**Elemental crystals: mean nearest-neighbour distance and density**

Below, mean nearest-neighbour distance and density for 6 elemental crystals. All of it was calculated in LAMMPS 22 Jul 2025 at the MEAM level.

| crystal | structure | mean nearest-neighbour distance (Å) | density (g/cm³) |
|---|---|---|---|
| Si | Ia-3 | 2.333 | 2.638 |
| Ir | P6_3/mmc | 2.713 | 22.538 |
| Co | P6_3/mmc | 2.499 | 8.855 |
| Ag | P6_3/mmc | 2.879 | 10.601 |
| Co | bcc | 2.432 | 8.841 |
| Cr | I-43m | 2.395 | 7.003 |

Sort by density and the mean nearest-neighbour distance mostly climbs along, though a few crystals step out of line. The trend fails for Ir and Ag. Ir leads in density, 22.538 g/cm³ to 10.601 g/cm³, and yet its mean nearest-neighbour distance of 2.713 Å is smaller than the 2.879 Å of Ag. Ir has the highest density in the table, 22.538 g/cm³, while Si has the lowest, 2.638 g/cm³.